**Mean nearest-neighbour distance and density of states near the Fermi level for a set of crystals of two elements**

Listed below are the calculated mean nearest-neighbour distance and density of states near the Fermi level of 9 crystals of two elements. The calculations were done with PBEsol in the unnamed code.

| crystal | structure | mean nearest-neighbour distance (Å) | DOS within 0.2 eV of the Fermi level (states/eV per atom) |
|---|---|---|---|
| Nb3Si | Pm-3n | 2.605 | 1.3 |
| AlPd7 | I4/mmm | 2.701 | 1.1 |
| YIr2 | cubic Laves | 2.802 | 0.6 |
| Na2H3 | R-3c | 2.219 | 0.4 |
| AgSi2 | I4/mcm | 2.502 | 0.4 |
| Ga3Au | Amm2 | 2.675 | 0.4 |
| Ta2C | Pnnm | 2.154 | 0.3 |
| SiGe | C2/c | 2.376 | 0.2 |
| GeB | Iba2 | 1.909 | 0.1 |

Of all entries, YIr2 shows the largest mean nearest-neighbour distance, at 2.802 Å, while GeB shows the smallest mean nearest-neighbour distance, at 1.909 Å. In most cases, a higher density of states near the Fermi level goes together with a larger mean nearest-neighbour distance. The trend does not hold for Nb3Si and YIr2. Although Nb3Si has the higher density of states near the Fermi level of the two (1.3 states/eV per atom against 0.6 states/eV per atom), its mean nearest-neighbour distance is smaller than that of YIr2 (2.605 Å against 2.802 Å).